**Mean nearest-neighbour distance and density of states near the Fermi level of crystals that contain silicon**

Using WC in SIESTA, we calculated the mean nearest-neighbour distance and density of states near the Fermi level of 12 crystals that contain silicon, and the results are listed below. Unlike the other columns, the mean atomic mass comes straight from the formula rather than from the calculations.

<table>
<tr><th>crystal</th><th>mean nearest-neighbour distance (Å)</th><th>mean atomic mass (u)</th><th>DOS within 0.2 eV of the Fermi level (states/eV per atom)</th></tr>
<tr><td>BaCaSi4 (P2/m)</td><td>2.63</td><td>48.29</td><td>0.22</td></tr>
<tr><td>PdSi (Pnma)</td><td>2.44</td><td>67.25</td><td>0.25</td></tr>
<tr><td>Pd4SiGe3 (I4mm)</td><td>2.55</td><td>83.96</td><td>0.26</td></tr>
<tr><td>NiSi2 (fluorite)</td><td>2.35</td><td>38.29</td><td>0.30</td></tr>
<tr><td>La2NiSiS6 (P4/mmm)</td><td>2.45</td><td>55.70</td><td>0.35</td></tr>
<tr><td>ZrSi (Cmmm)</td><td>2.73</td><td>59.65</td><td>0.47</td></tr>
<tr><td>NbCrSi (P-62m)</td><td>2.47</td><td>57.66</td><td>0.52</td></tr>
<tr><td>Si3Sn (Fm-3m)</td><td>2.86</td><td>50.74</td><td>0.53</td></tr>
<tr><td>TiCoNi2Si4 (Pm)</td><td>2.35</td><td>42.07</td><td>0.57</td></tr>
<tr><td>NbReSi (P-62m)</td><td>2.53</td><td>102.40</td><td>0.70</td></tr>
<tr><td>ZrRuSiN (R3m)</td><td>2.23</td><td>58.60</td><td>0.81</td></tr>
<tr><td>ScHfSi (P6_3/mmc)</td><td>2.76</td><td>83.84</td><td>1.06</td></tr>
</table>

The highest density of states near the Fermi level in the table belongs to ScHfSi (1.06 states/eV per atom). The lowest density of states near the Fermi level belongs to BaCaSi4 (0.22 states/eV per atom). For these crystals, density of states near the Fermi level and mean atomic mass do not follow each other in any clear way.